The table lists 18 films with (11-20) faces. For each crystal it gives the band gap, ionisation energy and electron affinity. All values were calculated with HSE06 in the unnamed plane-wave code. All structures had been relaxed with PBEsol before this step.

```
crystal             crystal structure                    film  band gap (eV)  ionisation energy (eV)  electron affinity (eV)
Ga2AsN(11-20)                    P3m1                   9.0 Å           0.97                     5.0                   4.032
HfTiCo2Sb2(11-20)                 R3m                   8.4 Å           0.76                     4.5                   3.735
Al2GaSb3(11-20)                  P3m1                   8.7 Å           1.19                     5.1                   3.962
Mg2ZnO3(11-20)                  P-3m1                   4.5 Å           1.92                     5.1                   3.163
Cd2H2BrClO2(11-20)               P3m1                   3.7 Å           4.81                     8.3                   3.537
ScZnInO4(11-20)                   R3m                   8.5 Å           3.44                     6.3                   2.870
CuAgI2(11-20)                    P3m1                  10.8 Å           2.71                     5.9                   3.176
GaIn3N4(11-20)                    R3m                   8.6 Å           1.34                     5.8                   4.430
Si2Ge(11-20)                     P3m1         3.9 Å, H-capped           2.85                     5.5                   2.619
CsVBr3(11-20)                P6_3/mmc                  14.9 Å           2.54                     4.8                   2.234
MgZnBeP2(11-20)                     –  8 Å, Be at the surface           1.92                     5.4                   3.449
MgGaInO4(11-20)                   R3m                   8.4 Å           3.35                     6.9                   3.588
Hg2TeSe(11-20)                   P3m1                   8.9 Å           1.43                     5.6                   4.223
Hg5Ge3Sn2S5(11-20)                  –  9 Å, Sn at the surface           0.88                     4.7                   3.868
Cs2TiBr3Cl3(11-20)                R3m                   3.7 Å           3.25                     7.3                   4.003
ScAl2InN4(11-20)                 P3m1                   8.3 Å           2.48                     5.3                   2.864
AlInSbAs(11-20)                  P3m1                  13.0 Å           1.44                     5.3                   3.846
K2ZnCdBi2(11-20)                P-6m2                   4.8 Å           1.48                     3.9                   2.419
```

- Crystals with a larger band gap mostly have a higher ionisation energy as well. This is a tendency, not a strict rule.
- Compare CsVBr3(11-20) with GaIn3N4(11-20). The band gap is larger for CsVBr3(11-20), at 2.54 eV against 1.34 eV. The ionisation energy of CsVBr3(11-20), 4.8 eV, is nevertheless lower than that of GaIn3N4(11-20), 5.8 eV.
- K2ZnCdBi2(11-20) and Ga2AsN(11-20) are also an exception. K2ZnCdBi2(11-20) has the larger band gap, with 1.48 eV against 0.97 eV. Yet its ionisation energy is lower, with 3.9 eV against 5.0 eV.
- 3 crystals contain bromine. Their mean band gap is 3.53 eV. The mean for the others is 1.88 eV.
- The largest band gap belongs to Cd2H2BrClO2(11-20), with 4.81 eV. The smallest belongs to HfTiCo2Sb2(11-20), with 0.76 eV.